Crystals that contain barium, calculated shear modulus and Poisson's ratio

Values of shear modulus and Poisson's ratio for 11 crystals that contain barium are given below. They were calculated with SevenNet at the SevenNet-0+D3(BJ) level.

```
crystal            structure  shear modulus (GPa)  Poisson's ratio
BaSnO3      cubic perovskite                 84.6           0.2467
K2BaMgP2O8             P-3m1                 44.9           0.2661
Ba2NbAlO6              Fm-3m                 86.6           0.2676
BaLiCl3     cubic perovskite                 18.8           0.2947
BaHfS3      cubic perovskite                 34.5           0.3001
BaLiGaF6               P-31c                 20.6           0.3167
Ba2TaAsO6              Fm-3m                 62.2           0.3263
BaSrF4                 Fd-3m                 23.7           0.3274
BaSrCa2F8               P2/m                 27.1           0.3295
CsBaI3      cubic perovskite                  7.9           0.3746
BaTl2O2                 R-3m                  6.8           0.4024
```

The shear modulus and the Poisson's ratio tend to move in opposite directions in this table. Ba2TaAsO6 and BaLiCl3 go against this tendency. Ba2TaAsO6 has the higher shear modulus of the two (62.2 GPa against 18.8 GPa). Yet its Poisson's ratio is higher: 0.3263 against 0.2947.

Ba2NbAlO6 has the highest shear modulus in the table, at 86.6 GPa. BaTl2O2 has the lowest, at 6.8 GPa. Mean shear modulus: 57.0 GPa for the 5 crystals that contain oxygen, 22.1 GPa for the rest.